Below you'll find formation energy, mean nearest-neighbour distance and density of 8 crystals that contain boron, as calculated with WC in SIESTA.

```
crystal      structure  formation energy (eV/atom)  mean nearest-neighbour distance (Å)  density (g/cm³)
Ba2MgB2O6         R-3m                      -2.955                                 1.71              5.1
FeB4              Pnnm                      -0.227                                 1.77              4.6
GaBPN           Pmn2_1                      -0.561                                 1.78              4.4
CrB4              Pnnm                      -0.380                                 1.80              4.3
BP         zinc blende                      -0.461                                 1.97              3.0
ZnNiB           Pmn2_1                       0.009                                 2.06              7.1
In2B2AsP3         Pmm2                       0.066                                 2.19              4.7
Ga3BSb4            R3m                       0.113                                 2.52              5.6
```

The highest formation energy in the table belongs to Ga3BSb4 at 0.113 eV/atom, and the lowest to Ba2MgB2O6 at -2.955 eV/atom. Crystals with a higher formation energy mostly have a larger mean nearest-neighbour distance as well, though not in every case. Against the tendency, FeB4 and BP stand the other way round in mean nearest-neighbour distance: FeB4 has the higher formation energy (-0.227 eV/atom vs. -0.461 eV/atom), but a mean nearest-neighbour distance of 1.77 Å, which is smaller than 1.97 Å.